Calculated product of resistivity and mean free path, density of states at the Fermi level and Drude plasma energy are given for 6 crystals of two elements. The calculations were done with PBE+D3(BJ) in GPAW 26.7.0.

```
crystal	resistivity × mean free path (×10⁻¹⁶ Ω m²)	DOS at the Fermi level (states/eV per atom)	Drude plasma energy (eV)
TaS2 (R-3m)	13.5	0.5	4.740
IrTe2 (CdI2 type)	12.3	0.6	5.307
TaS2 (R3m)	16.1	0.8	3.037
TaS2 (P6_3/mmc)	15.2	0.8	3.192
NbS2 (R3m)	14.5	0.9	3.183
TaSe2 (P6_3/mmc)	17.3	0.9	2.835
```

In most cases, a higher density of states at the Fermi level goes with a lower Drude plasma energy. Exceptions may occur. IrTe2 is an exception. Its density of states at the Fermi level is higher than that of TaS2 (R-3m) (0.6 states/eV per atom against 0.5 states/eV per atom). Yet its Drude plasma energy, 5.307 eV, is higher than that of TaS2 (R-3m), 4.740 eV.